## Elemental crystals, with computed density and volume per atom

Calculations with BLYP in VASP 6.6.1 were carried out for 7 elemental crystals, and the resulting density and volume per atom are tabulated below.

| crystal | density (g/cm³) | volume per atom (Å³) |
|---|---|---|
| Cu (P6/mmm) | 8.11 | 13.02 |
| Rh (I4_1/amd) | 10.32 | 16.55 |
| As (P6_3/mmc) | 5.72 | 21.74 |
| Se (bcc) | 5.77 | 22.74 |
| Se (fcc) | 5.71 | 22.98 |
| La (P6_3/mmc) | 5.79 | 39.86 |
| Sr (P6/mmm) | 2.56 | 56.95 |

Of the crystals listed, Sr has the largest volume per atom (56.95 Å³), while Cu has the smallest volume per atom (13.02 Å³). A tendency can be seen in the table: where the density is higher, the volume per atom is usually smaller. The trend does not hold for La and As: although La has the higher density of the two (5.79 g/cm³ against 5.72 g/cm³), its volume per atom of 39.86 Å³ is larger than the 21.74 Å³ of As. The relation used is that density is the mean atomic mass divided by the volume per atom, with the mass in u, the volume in Å³, and a factor of 1.6605 to obtain g/cm³. With density values of 5.72 g/cm³ and 5.79 g/cm³, As and La are nearly matched, but the volume per atom of As (21.74 Å³) differs clearly from that of La (39.86 Å³).